**A table of calculated longitudinal speed of sound, density and shear modulus for crystals of space group P6/mmm that contain boron**

Calculations with SevenNet-0 in SevenNet gave the longitudinal speed of sound, density and shear modulus for 7 crystals of space group P6/mmm that contain boron, which are tabulated below.

| crystal | longitudinal speed of sound (km/s) | density (g/cm³) | shear modulus (GPa) |
|---|---|---|---|
| MgB2 | 9.53 | 2.65 | 72 |
| TiB2 | 9.93 | 4.48 | 138 |
| CrB2 | 8.11 | 5.31 | 42 |
| FeB2 | 6.64 | 5.97 | 13 |
| MoB2 | 7.10 | 7.32 | 42 |
| LaLuRh6B4 | 5.36 | 9.96 | 65 |
| TaB2 | 5.99 | 12.11 | 97 |

Crystals with a higher density mostly showed a lower longitudinal speed of sound. The comparison of TiB2 with MgB2 ran counter to this: a density of 4.48 g/cm³ against 2.65 g/cm³ came with a longitudinal speed of sound of 9.93 km/s against 9.53 km/s, so the longitudinal speed of sound of TiB2 was higher. The longitudinal speed of sound ranged from 5.36 km/s for LaLuRh6B4 to 9.93 km/s for TiB2.